The table below lists the densities of 17 crystals of space group R3m, as calculated with PET-OMat-S in UPET 0.3.1. The column of mean atomic masses was derived from the formulas, not from the calculations.

```
crystal,density (g/cm³),mean atomic mass (u)
Si3Ge5Sn2,4.552,68.5
Hf2Si3Sn2C3,7.181,71.5
InAgSeS,6.399,83.4
YAlAsP,3.433,55.4
AlBSbAs,4.602,58.6
Ga4BAs5,5.064,66.4
Cd2AgAuBi2,9.919,157.9
Cu3TeS3Cl,4.574,56.2
GaIn6As6N,5.334,87.3
CdHgTeSe,6.455,129.9
In5As4N,5.500,88.8
LaCuNCl,4.481,63.0
InAlN2,5.322,42.5
Zn3Cd2S5,4.291,58.1
RuPbO3,9.231,71.3
Ga8SbAs2P5,4.514,61.5
Cd3Hg2Te5,6.240,137.6
```

On the whole, a higher mean atomic mass is accompanied by a higher density, though some exceptions occur. An exception to this is found in LaCuNCl and InAlN2. The mean atomic mass of LaCuNCl is higher (63.0 u against 42.5 u), yet its density is lower, at 4.481 g/cm³ compared with 5.322 g/cm³. The atoms of LaCuNCl are heavier than those of InAlN2, yet LaCuNCl has the lower density. The reason is that they take up more room (23.3 Å³ against 13.2 Å³), and density is the mean atomic mass divided by the volume per atom. Likewise, the tendency is not followed by In5As4N and RuPbO3. For In5As4N, a mean atomic mass of 88.8 u is found, against 71.3 u for RuPbO3, while the density of In5As4N (5.500 g/cm³) is lower than that of RuPbO3 (9.231 g/cm³). It may be asked why In5As4N is less dense than RuPbO3 despite its heavier atoms. The answer lies in the volume per atom, which is 26.8 Å³ for In5As4N and 12.8 Å³ for RuPbO3. Density being mass per volume, the larger volume decides the comparison. The density ranges from 3.433 g/cm³ for YAlAsP to 9.919 g/cm³ for Cd2AgAuBi2. A mean density of 4.452 g/cm³ is obtained for the 3 crystals that contain aluminium, and one of 5.981 g/cm³ for the rest.